This table records the shear modulus, volume per atom and Poisson's ratio calculated for 11 crystals that contain niobium. CP2K was used with optB88-vdW throughout.

```
crystal     structure  shear modulus (GPa)  volume per atom (Å³)  Poisson's ratio
NbMoN2          P-6m2                182.3                10.725             0.26
NbWTe2Se2        P3m1                 20.8                25.084             0.28
NbC         rock salt                196.3                11.449             0.23
KNbCl6          F-43m                  6.2                29.093             0.32
NbZn3      Cu3Au type                 69.2                15.411             0.26
TaNb        CsCl type                 42.0                18.102             0.39
NbP            I4_1md                104.4                16.205             0.26
NbAs           I4_1md                 80.0                18.015             0.28
NbN         rock salt                126.9                10.972             0.32
NbN         NiAs type                173.9                10.778             0.26
NbWSe2S2         P3m1                 29.7                20.490             0.26
```

The calculated shear modulus was highest for NbC (196.3 GPa) and lowest for KNbCl6 (6.2 GPa). In most cases, a higher shear modulus went with a smaller volume per atom.

One counterexample was NbC, whose shear modulus of 196.3 GPa was higher than that of NbN (NiAs type), at 173.9 GPa. Its volume per atom, 11.449 Å³, was nevertheless larger than the 10.778 Å³ found for NbN (NiAs type). The 3 crystals that contain nitrogen had a mean shear modulus of 161.0 GPa, the others one of 68.6 GPa.